The table lists 9 point defects in crystals that contain antimony with their change in volume per atom and distance to the site's neighbours. All values were calculated with r2SCAN+D3(BJ) in VASP.

\begin{tabular}{lrrrr}
\hline
crystal & crystal structure & defect & change in volume (\%) & mean distance to neighbours (Å) \\
\hline
Na3Sb & P6\_3/mmc & Cd-doped, cell of 24 atoms & 0.07 & 3.20 \\
Sb2Te2S & C2/m & 8.33\% Bi & -1.30 & 2.99 \\
BiSb3Te5Se & R3m & Ge-doped, cell of 30 atoms & -1.49 & 2.99 \\
Sb2TeSe2 & R-3m & Ge-doped, cell of 35 atoms & -2.03 & 2.88 \\
Sb4Te5Se & R3m & 6.67\% As & -2.22 & 2.74 \\
SbBr3 & R-3 & Cd-doped, cell of 32 atoms & -5.19 & 2.78 \\
Sb2Te3 & R-3m & 25\% Mg & -5.55 & 2.95 \\
Bi3SbTe6 & R3m & 16.7\% As & -6.75 & 2.85 \\
Ga3SbAs2 & P3m1 & 25\% C & -8.37 & 2.21 \\
\hline
\end{tabular}

Cd-doped Na3Sb has the largest distance to the site's neighbours in the table, at 3.20 Å. Ga3SbAs2 with 25% C has the smallest distance to the site's neighbours, at 2.21 Å. Here distance to the site's neighbours and change in volume per atom mostly rise together. A larger distance to the site's neighbours usually comes with a larger change in volume per atom.

Compare Sb2Te3 with 25% Mg and Sb4Te5Se with 6.67% As. Sb2Te3 with 25% Mg has the larger distance to the site's neighbours, 2.95 Å against 2.74 Å. But its change in volume per atom, −5.55 %, is smaller than the −2.22 % of Sb4Te5Se with 6.67% As. Ge-doped Sb2TeSe2 and Bi3SbTe6 with 16.7% As have almost the same distance to the site's neighbours: 2.88 Å and 2.85 Å. Their change in volume per atom differs clearly, −2.03 % against −6.75 %.